We calculated the maximum gap near the Fermi level and substitution energy of 13 point defects in crystals that contain nitrogen with PBEsol in the unnamed code. The results are collected in the table below.

```
crystal       crystal structure                      defect  max. gap near the Fermi level (eV)  substitution energy (eV)
Y3Al2GaIn2N8                 Cm  Ca-doped, cell of 32 atoms                               1.396                     2.225
Si2CN4                     Aea2  Ge-doped, cell of 28 atoms                               2.608                     2.890
Sc4Al2GaInN8               P2/m  Si-doped, cell of 32 atoms                               0.446                     1.630
Ge3N4                     I-43d   O-doped, cell of 28 atoms                               1.311                    -0.528
NaNO3                      R-3c  Si-doped, cell of 30 atoms                               3.069                    -3.069
Sc4AlN5                    I4/m   O-doped, cell of 30 atoms                               0.316                    -3.115
MgSiN2                   Pna2_1   F-doped, cell of 32 atoms                               2.681                     0.964
InAlN2                       Cm   C-doped, cell of 32 atoms                               0.713                     3.740
ZrZnN2                     P3m1   P-doped, cell of 36 atoms                               1.738                     1.291
Hf3N4                     I-43d   Y-doped, cell of 28 atoms                               1.095                     1.567
Y2ScGaN4                    R3m  Sn-doped, cell of 32 atoms                               0.429                     0.465
GaAlN2                       Cm  Cd-doped, cell of 36 atoms                               2.290                     5.699
Al3InN4                    P3m1  Si-doped, cell of 32 atoms                               1.172                     1.397
```

Among these crystals, the substitution energy ranges from -3.115 eV for O-doped Sc4AlN5 to 5.699 eV for Cd-doped GaAlN2. For these crystals, the substitution energy and the maximum gap near the Fermi level are not related in any obvious way. Although Si-doped NaNO3 and O-doped Sc4AlN5 are almost equal in substitution energy (-3.069 eV, -3.115 eV), they differ clearly in maximum gap near the Fermi level (3.069 eV, 0.316 eV).

The defects are neutral, and their energies are for atoms exchanged with the pure elements.